I ran PBE+U calculations in VASP for 16 crystals of space group Pnma that contain oxygen, and the table gives the resulting formation energy and volume per atom.

| crystal | formation energy (eV/atom) | volume per atom (Å³) |
|---|---|---|
| FeCuAgO2 | −0.86 | 13.42 |
| RbNiSnO4 | −1.47 | 16.50 |
| VZnGeO4 | −2.02 | 12.01 |
| MgCoGeO4 | −2.19 | 11.30 |
| CaNiSnO4 | −2.20 | 13.48 |
| MgVCoO4 | −2.22 | 10.17 |
| CaCrCoO4 | −2.29 | 10.14 |
| ErNiO3 | −2.53 | 10.77 |
| CaGd2S3O | −2.65 | 21.44 |
| TmCoO3 | −2.69 | 10.20 |
| AlFeBO4 | −2.71 | 9.29 |
| NbVO5 | −2.72 | 17.34 |
| TaVO5 | −2.90 | 17.06 |
| PrVO3 | −3.21 | 12.47 |
| GdTiO3 | −3.58 | 12.02 |
| EuDy2O4 | −3.74 | 14.89 |

In this table the volume per atom and the formation energy showed no clear relation. FeCuAgO2 and CaNiSnO4 had nearly the same volume per atom (13.42 Å³ and 13.48 Å³) but clearly different formation energy: −0.86 eV/atom against −2.20 eV/atom. FeCuAgO2 had the highest formation energy in the table (−0.86 eV/atom), and EuDy2O4 had the lowest formation energy (−3.74 eV/atom).